Here are 14 crystals of space group R3m, each with its effective hole mass and mean nearest-neighbour distance. The numbers come from calculations with r2SCAN+D4, run in the unnamed plane-wave code.

```
crystal      hole mass (mₑ)  mean nearest-neighbour distance (Å)
Al4BiSbAs2             0.18                                2.521
Al2Ga3SbAs4            0.18                                2.462
Al2Ga3As4P             0.21                                2.417
Ga2In5P7               0.21                                2.467
Bi2Te3                 0.24                                3.100
Al3In2As3P2            0.28                                2.455
Al4SbAs2P              0.29                                2.446
BiSbSe3                0.29                                2.860
In2SeS                 0.29                                2.585
Al4GaAsP4              0.35                                2.369
Zn2Cd2SeS3             0.37                                2.425
Cd5SeS4                0.40                                2.544
Bi3SbTe3Se3            0.44                                2.980
Bi2TeSeS               0.54                                2.893
```

The mean nearest-neighbour distance is largest for Bi2Te3 (3.100 Å) and smallest for Al4GaAsP4 (2.369 Å). Knowing the effective hole mass of a crystal here says little about its mean nearest-neighbour distance.